For 8 crystals of space group R3m, the densities of states near the Fermi level were calculated with vdW-DF-cx using SIESTA 5.4.2 and are given below. Prior relaxation of the structures used PBE+D3(BJ). The mean atomic mass is not a calculated result but follows from the chemical formula.

\begin{tabular}{lrr}
\hline
crystal & mean atomic mass (u) & DOS within 0.2 eV of the Fermi level (states/eV per atom) \\
\hline
NbSeS & 67.98 & 0.910 \\
NbTe2 & 116.04 & 0.896 \\
NbS2 & 52.34 & 0.874 \\
NbReSe2S2 & 83.53 & 0.664 \\
TaReSe2S2 & 98.20 & 0.662 \\
ReMoSe2S2 & 84.04 & 0.494 \\
Ga2TeSe2 & 85.00 & 0.280 \\
Al2TeSe2 & 67.90 & 0.200 \\
\hline
\end{tabular}

The density of states near the Fermi level varies without a discernible dependence on the mean atomic mass.